We calculated the substitution energy and density of states near the Fermi level of 8 hafnium-doped crystals. The method was PBEsol, and the program was the unnamed code.

| crystal | crystal structure | defect | substitution energy (eV) | DOS within 0.4 eV of the Fermi level (states/eV per atom) |
|---|---|---|---|---|
| TiAg | P4/nmm | Hf-doped, cell of 32 atoms | 0.08 | 0.57 |
| ZrPdAs | P-62m | Hf-doped, cell of 27 atoms | 0.39 | 0.58 |
| Nb3In | Pm-3n | Hf-doped, cell of 32 atoms | -0.16 | 1.25 |
| Ti2In5 | P4/mbm | Hf-doped, cell of 28 atoms | 0.02 | 0.65 |
| Ta3Nb2VC3 | P3m1 | Hf-doped, cell of 36 atoms | -0.03 | 0.45 |
| YC2 | I4/mmm | Hf-doped, cell of 24 atoms | 0.85 | 0.26 |
| Zr2Ti3N5 | R-3m | Hf-doped, cell of 40 atoms | 0.02 | 0.37 |
| La2Zn17 | R-3m | Hf-doped, cell of 38 atoms | 1.76 | 0.25 |

The substitution energy is highest for Hf-doped La2Zn17 (1.76 eV) and lowest for Hf-doped Nb3In (-0.16 eV). As a rule, the density of states near the Fermi level is lower where the substitution energy is higher. The rule does not always hold. Compare Hf-doped ZrPdAs and Hf-doped Zr2Ti3N5: substitution energy 0.39 eV and 0.02 eV, density of states near the Fermi level 0.58 states/eV per atom and 0.37 states/eV per atom. Here the crystal with the higher substitution energy has the higher density of states near the Fermi level, against the trend. We treat the defects as neutral. Atoms are exchanged with the pure elements in the energies given.